**Calculated mean nearest-neighbour distance and surface energy for films with (10-10) faces that contain nitrogen**

Below are the mean nearest-neighbour distance and surface energy of 14 films with (10-10) faces that contain nitrogen. We calculated them with PET-OMat-S, using UPET 0.3.1.

| crystal | crystal structure | film | mean nearest-neighbour distance (Å) | surface energy (J/m²) |
|---|---|---|---|---|
| BN(10-10) | wurtzite | 6.6 Å | 1.4230 | −0.580 |
| GaN(10-10) | wurtzite | 5.6 Å | 1.8578 | 1.427 |
| AlN(10-10) | wurtzite | 13.5 Å | 1.8595 | 2.168 |
| ScAl2Ga3N6(10-10) | P31m | 4.9 Å | 1.8662 | 1.944 |
| ScGaN2(10-10) | R-3m | 4.5 Å | 1.9380 | 1.930 |
| V3CN2(10-10) | P-3m1 | 10.1 Å | 1.9421 | 2.072 |
| Al2InN3(10-10) | P-3m1 | 13.1 Å | 1.9837 | 2.589 |
| InN(10-10) | wurtzite | 6.2 Å | 2.0905 | 1.112 |
| Ta2N(10-10) | CdI2 type | 5.4 Å | 2.1033 | 2.667 |
| YSc2N3(10-10) | P-3m1 | 8.5 Å | 2.1129 | 2.665 |
| MoN(10-10) | P6_3/mmc | 12.4 Å | 2.1381 | 1.674 |
| NbN(10-10) | NiAs type | 10.1 Å | 2.1783 | 1.544 |
| HfN(10-10) | NiAs type | 10.9 Å | 2.2296 | 1.538 |
| Zr2AlN(10-10) | P6_3/mmc | 14.0 Å | 2.4052 | 1.965 |

The highest surface energy belongs to Ta2N(10-10), with 2.667 J/m². The lowest surface energy belongs to BN(10-10), with −0.580 J/m². Do not look for a pattern between mean nearest-neighbour distance and surface energy here. The table shows none. InN(10-10) has a mean nearest-neighbour distance of 2.0905 Å, and Ta2N(10-10) one of 2.1033 Å. That is nearly the same. Yet the surface energy is 1.112 J/m² for InN(10-10) and 2.667 J/m² for Ta2N(10-10).